Density, density of states near the Fermi level and mean nearest-neighbour distance of selected crystals of space group P3m1 that contain bismuth

The table lists the density, density of states near the Fermi level and mean nearest-neighbour distance of 9 crystals of space group P3m1 that contain bismuth, calculated at the PBE level with VASP 6.6.1. The mean atomic mass is fixed by the chemical formula and therefore does not depend on the calculations.

| crystal | density (g/cm³) | DOS within 0.2 eV of the Fermi level (states/eV per atom) | mean nearest-neighbour distance (Å) | mean atomic mass (u) |
|---|---|---|---|---|
| Hg2BiBr | 8.25 | 0.4 | 2.917 | 172.5 |
| InCoAu2Bi | 11.50 | 0.9 | 2.765 | 155.3 |
| CuBiTe2 | 6.49 | 0.3 | 2.739 | 131.9 |
| InCuSnBi | 8.03 | 0.5 | 2.821 | 126.5 |
| NiRhBiAs | 10.16 | 0.7 | 2.566 | 111.4 |
| In2Ni2Bi | 9.19 | 0.6 | 2.692 | 111.2 |
| FeRhBiAs | 9.96 | 1.1 | 2.553 | 110.7 |
| TaBiC2 | 9.42 | 0.3 | 2.196 | 103.5 |
| MgGeBiN | 5.92 | 0.2 | 2.184 | 80.0 |

With some exceptions, the crystals with a larger mean nearest-neighbour distance also show a higher mean atomic mass. This tendency is not without exceptions. Although InCuSnBi has the larger mean nearest-neighbour distance (2.821 Å against 2.765 Å for InCoAu2Bi), its mean atomic mass of 126.5 u is lower than that of InCoAu2Bi, 155.3 u.